### Crystals that contain silicon: bulk modulus, formation energy, volume per atom and density

Here we look at 9 crystals that contain silicon. Their bulk modulus, formation energy, volume per atom and density were calculated with PET-OMat-S, using UPET 0.3.1, and are given in the table.

```
crystal               bulk modulus (GPa)  formation energy (eV/atom)  volume per atom (Å³)  density (g/cm³)
Mn3Fe6Si2Ge (Immm)                259.66                       -0.28                 11.07              7.9
Ti2V2Si4As3P (I4mm)               139.93                       -0.53                 14.94              5.2
HfVSiC (R3m)                      162.61                       -0.52                 13.63              8.2
Y2Pt2SiTe (R3m)                    87.28                       -1.07                 23.16              8.6
Ti2Ta2Si3Ge (Pmm2)                141.75                       -0.36                 15.86              8.0
SiSn (Pmma)                        52.18                        0.16                 27.70              4.4
Co2NiPtSi2Ge2 (P4mm)              167.95                       -0.29                 13.10              9.1
ZrTi2VSi4 (Pmmm)                  129.27                       -0.44                 15.19              4.8
Ta2SiGe (Pmmm)                    163.85                       -0.11                 16.47             11.7
```

Crystals with a larger volume per atom mostly have a lower bulk modulus. One case that goes against this is Ta2SiGe compared with Ti2V2Si4As3P. With a volume per atom of 16.47 Å³ against 14.94 Å³, Ta2SiGe has the larger volume per atom, but its bulk modulus of 163.85 GPa is higher than the 139.93 GPa of Ti2V2Si4As3P. We split the table into the 4 crystals that contain germanium and the others. The mean bulk modulus is 183.30 GPa for the first group and 114.25 GPa for the second.